# Calculated basal-plane Drude plasma energy, c-axis product of resistivity and mean free path and density of states near the Fermi level for crystals that contain palladium

This table covers 15 crystals that contain palladium. It shows basal-plane Drude plasma energy, c-axis product of resistivity and mean free path and density of states near the Fermi level. Each value is an r2SCAN result from the unnamed code.

```
crystal   structure  basal-plane Drude plasma energy (eV)  c-axis product of resistivity and mean free path (×10⁻¹⁶ Ω m²)  DOS within 0.2 eV of the Fermi level (states/eV per atom)
NiPdSn2       P-3m1                                  7.81                                                          17.832                                                      0.472
Pd3Pt        I4/mmm                                  6.89                                                           4.769                                                      1.965
InCuPd2       P-6m2                                  5.68                                                          12.972                                                      0.374
PdSn      NiAs type                                  7.90                                                          13.456                                                      0.455
InAu2Pd       I-4m2                                  7.00                                                           8.152                                                      0.371
Pd4SiGe      P4/mmm                                  5.77                                                           6.873                                                      0.318
In4NiPd      P4/mmm                                  7.59                                                          11.059                                                      0.413
PdPtSn2       P-3m1                                  8.03                                                          18.377                                                      0.394
CuPdSnSb       P3m1                                  7.34                                                          13.281                                                      0.347
AgPdSnSb       P3m1                                  6.73                                                          16.799                                                      0.380
LaPd2        P6/mmm                                  4.32                                                          29.410                                                      0.546
La2CuPd      P4/mmm                                  4.91                                                          12.729                                                      0.857
In4AuPd      P4/mmm                                  7.65                                                          11.204                                                      0.315
CuPd2Sb        P3m1                                  5.32                                                          22.486                                                      0.391
InAuPdSn       P3m1                                  7.69                                                          12.236                                                      0.483
```

At the top of the range is Pd3Pt, with the highest density of states near the Fermi level: 1.965 states/eV per atom. At the bottom is In4AuPd, with 0.315 states/eV per atom. No clear link between c-axis product of resistivity and mean free path and density of states near the Fermi level appears here.